**Films that contain cobalt: density of states near the Fermi level and work function**

The table lists the density of states near the Fermi level and work function of 20 films that contain cobalt, all calculated with PBEsol in Quantum ESPRESSO.

```json
[
  {"crystal": "CoIr2Ru(010)", "crystal structure": "Cm", "film": "5.4 Å", "DOS within 0.2 eV of the Fermi level (states/eV per atom)": 1.58, "work function (eV)": 4.82},
  {"crystal": "CoNiRu2(110)", "crystal structure": "Pmmm", "film": "4.2 Å", "DOS within 0.2 eV of the Fermi level (states/eV per atom)": 1.30, "work function (eV)": 5.23},
  {"crystal": "CoNi2CuRu(001)", "crystal structure": "–", "film": "12 Å, Ru at the surface", "DOS within 0.2 eV of the Fermi level (states/eV per atom)": 1.25, "work function (eV)": 5.07},
  {"crystal": "V2CoRhGe2(100)", "crystal structure": "Pmn2_1", "film": "3.7 Å", "DOS within 0.2 eV of the Fermi level (states/eV per atom)": 1.21, "work function (eV)": 4.65},
  {"crystal": "Nb4CoSi(101)", "crystal structure": "P4/mcc", "film": "5.8 Å", "DOS within 0.2 eV of the Fermi level (states/eV per atom)": 1.12, "work function (eV)": 4.09},
  {"crystal": "MnFe2Co2(001)", "crystal structure": "C2/m", "film": "8.9 Å", "DOS within 0.2 eV of the Fermi level (states/eV per atom)": 1.08, "work function (eV)": 4.41},
  {"crystal": "FeCo3(001)", "crystal structure": "C2/c", "film": "8.1 Å", "DOS within 0.2 eV of the Fermi level (states/eV per atom)": 1.02, "work function (eV)": 5.20},
  {"crystal": "CoNiSi(100)", "crystal structure": "Pnma", "film": "7.4 Å", "DOS within 0.2 eV of the Fermi level (states/eV per atom)": 0.95, "work function (eV)": 4.44},
  {"crystal": "CoReP(010)", "crystal structure": "Pnma", "film": "7.5 Å", "DOS within 0.2 eV of the Fermi level (states/eV per atom)": 0.88, "work function (eV)": 5.16},
  {"crystal": "Al4Co3Ru(110)", "crystal structure": "P4/mmm", "film": "8.1 Å", "DOS within 0.2 eV of the Fermi level (states/eV per atom)": 0.86, "work function (eV)": 4.91},
  {"crystal": "LiCoAs(001)", "crystal structure": "P4/nmm", "film": "18.2 Å", "DOS within 0.2 eV of the Fermi level (states/eV per atom)": 0.75, "work function (eV)": 3.00},
  {"crystal": "Co3B2P(010)", "crystal structure": "–", "film": "11 Å, P at the surface", "DOS within 0.2 eV of the Fermi level (states/eV per atom)": 0.75, "work function (eV)": 5.09},
  {"crystal": "MnCoS2(10-10)", "crystal structure": "P-3m1", "film": "8.5 Å", "DOS within 0.2 eV of the Fermi level (states/eV per atom)": 0.64, "work function (eV)": 5.13},
  {"crystal": "CoW2B2(100)", "crystal structure": "Immm", "film": "6.3 Å", "DOS within 0.2 eV of the Fermi level (states/eV per atom)": 0.55, "work function (eV)": 4.79},
  {"crystal": "CoB(010)", "crystal structure": "–", "film": "11 Å, B at the surface", "DOS within 0.2 eV of the Fermi level (states/eV per atom)": 0.53, "work function (eV)": 5.19},
  {"crystal": "Co2NiSi6(100)", "crystal structure": "I4/mmm", "film": "7.5 Å", "DOS within 0.2 eV of the Fermi level (states/eV per atom)": 0.52, "work function (eV)": 5.08},
  {"crystal": "Al2CoAg(110)", "crystal structure": "P4/mmm", "film": "8.0 Å", "DOS within 0.2 eV of the Fermi level (states/eV per atom)": 0.49, "work function (eV)": 4.80},
  {"crystal": "CoNi2IrSi4(010)", "crystal structure": "–", "film": "12 Å, Ir at the surface", "DOS within 0.2 eV of the Fermi level (states/eV per atom)": 0.43, "work function (eV)": 4.66},
  {"crystal": "CoNi2Si3(010)", "crystal structure": "–", "film": "10 Å, Co at the surface", "DOS within 0.2 eV of the Fermi level (states/eV per atom)": 0.41, "work function (eV)": 5.01},
  {"crystal": "Co2PtIrSi4(010)", "crystal structure": "–", "film": "12 Å, Ir at the surface", "DOS within 0.2 eV of the Fermi level (states/eV per atom)": 0.34, "work function (eV)": 4.96}
]
```

For these crystals, knowing the work function says little about the density of states near the Fermi level. Nearly equal in work function, at 5.07 eV and 5.09 eV, CoNi2CuRu(001) and Co3B2P(010) still differ clearly in density of states near the Fermi level, at 1.25 states/eV per atom and 0.75 states/eV per atom.